# Crystals that contain nitrogen: calculated effective hole mass and density

The table lists the effective hole mass and density of 12 crystals that contain nitrogen, as calculated with r2SCAN+rVV10 in the unnamed plane-wave code.

\begin{tabular}{lrrr}
\hline
crystal & structure & hole mass (mₑ) & density (g/cm³) \\
\hline
B6P5N & P-62m & 0.2 & 2.0 \\
AlBN2 & Pmm2 & 1.8 & 2.5 \\
Sc4AlN5 & Immm & 0.4 & 4.3 \\
Ga2BrN & P-6m2 & 1.3 & 4.6 \\
Y2ScGaN4 & R3m & 0.6 & 5.8 \\
Ga5InN6 & P3m1 & 0.6 & 6.3 \\
YAlInN3 & P3m1 & 0.7 & 6.4 \\
AlGaIn4N6 & Cm & 0.3 & 6.4 \\
Y3GaInN5 & R3m & 0.7 & 6.6 \\
HfCdN2 & P3m1 & 0.4 & 9.8 \\
HfCdN2 & I4\_1/amd & 0.6 & 10.5 \\
Lu3GaInN5 & R3m & 0.7 & 10.5 \\
\hline
\end{tabular}

Knowing the effective hole mass of a crystal in this table gives no clear indication of its density.